**Calculated minimum direct gap and ionisation energy for films with (110) faces**

Below you'll find 8 films with (110) faces with their minimum direct gap and ionisation energy. These are calculated values. The method was PBE+D4, run in CP2K. The structures were not relaxed with the method used here. That step was done with PBE.

| crystal | crystal structure | film | minimum direct gap (eV) | ionisation energy (eV) |
|---|---|---|---|---|
| BaO(110) | rock salt | 9.9 Å | 1.4 | 2.62 |
| InAs(110) | zinc blende | 6.5 Å | 0.9 | 4.93 |
| CuInS2(110) | I-42d | 7.9 Å | 0.7 | 5.06 |
| NaC(110) | I4_1/acd | 4.8 Å | 3.8 | 4.71 |
| InN(110) | zinc blende | 7.1 Å | 0.7 | 5.27 |
| AlAs(110) | zinc blende | 22.3 Å | 1.6 | 5.38 |
| AlHO2(110) | Pnma | 6.9 Å | 3.4 | 5.90 |
| ZnO(110) | zinc blende | 6.5 Å | 1.4 | 6.03 |

Averaged over the 3 crystals that contain indium, the minimum direct gap is 0.8 eV. For the rest it is 2.3 eV. I see no clear relation between ionisation energy and minimum direct gap in this table.